### Computed volume per atom and net spin moment per atom for a set of crystals that contain chromium

For 6 crystals that contain chromium, the volume per atom and net spin moment per atom were calculated with PBE+U in VASP. The values are given below.

```
crystal      structure  volume per atom (Å³)  net moment per atom (μB)
Cr2Co2Bi2O9     P2_1/c                  14.2                     0.000
CrGaFeO4          Imma                  11.1                     0.143
NaMgCrF6          P321                  12.3                     0.333
SrV2CrO7          Pmmn                  14.4                     0.364
Cr2CdO5           Cmcm                  12.4                     0.500
CrNiCuF6          P321                  11.9                     0.556
```

Net spin moment per atom: maximum for CrNiCuF6 (0.556 μB), minimum for Cr2Co2Bi2O9 (0.000 μB). Sorting by the net spin moment per atom gives no clear ordering of the volume per atom.